Table of formation energy, Fermi velocity and volume per atom for crystals that contain selenium

The table below holds the formation energy, Fermi velocity and volume per atom of 6 crystals that contain selenium. All values were calculated with PBE+D4 in CP2K.

| crystal | structure | formation energy (eV/atom) | mean Fermi velocity (×10⁵ m/s) | volume per atom (Å³) |
|---|---|---|---|---|
| CaCuSeO | Pmmm | −1.03 | 5.63 | 18.4 |
| CuSe | zinc blende | −0.07 | 5.24 | 20.3 |
| CuSe | P4_2/mmc | 0.00 | 7.39 | 20.8 |
| TeSe | P4/mmm | 0.01 | 14.75 | 26.9 |
| BiSe3 | R3m | 0.06 | 6.10 | 25.2 |
| AgSe3 | P4/mmm | 0.11 | 10.80 | 21.6 |

- Where the formation energy is higher, the volume per atom is mostly larger too.
- The tendency does not hold for AgSe3 and TeSe: the formation energy of AgSe3 is higher (0.11 eV/atom against 0.01 eV/atom), but its volume per atom, 21.6 Å³, is smaller than that of TeSe, 26.9 Å³.
- In the table, the largest volume per atom belongs to TeSe (26.9 Å³) and the smallest volume per atom to CaCuSeO (18.4 Å³).